# Calculated band gap and minimum optical phonon frequency for crystals of two elements

Below are calculated values of the band gap and minimum optical phonon frequency for 10 crystals of two elements, obtained with revPBE in the unnamed code.

| crystal | structure | band gap (eV) | min. optical phonon at Γ (cm⁻¹) |
|---|---|---|---|
| MoP | WC type | 0.000 | 386.13 |
| HfO2 | fluorite | 3.793 | 205.77 |
| NiRu | P4/mmm | 0.000 | 171.16 |
| MgTe | NiAs type | 0.930 | 87.29 |
| HfO2 | Pbca | 4.043 | 76.63 |
| SnO2 | P4_2/nmc | 0.728 | 63.54 |
| HfO2 | P4_2/nmc | 4.725 | -38.05 |
| TaAu7 | Im-3m | 0.000 | -47.39 |
| Ta2O5 | Cmmm | 2.234 | -89.10 |
| TiO2 | P4_2/mnm | 1.869 | -140.42 |

Within this table, the minimum optical phonon frequency and the band gap show no clear relation to each other. The 6 crystals that contain oxygen have a mean minimum optical phonon frequency of 13.06 cm⁻¹, compared with 149.30 cm⁻¹ for the others. Across the table, the minimum optical phonon frequency ranges from -140.42 cm⁻¹ for TiO2 to 386.13 cm⁻¹ for MoP. Where the phonon table shows a negative frequency, this denotes an imaginary frequency, so the structure cannot be considered stable in this form.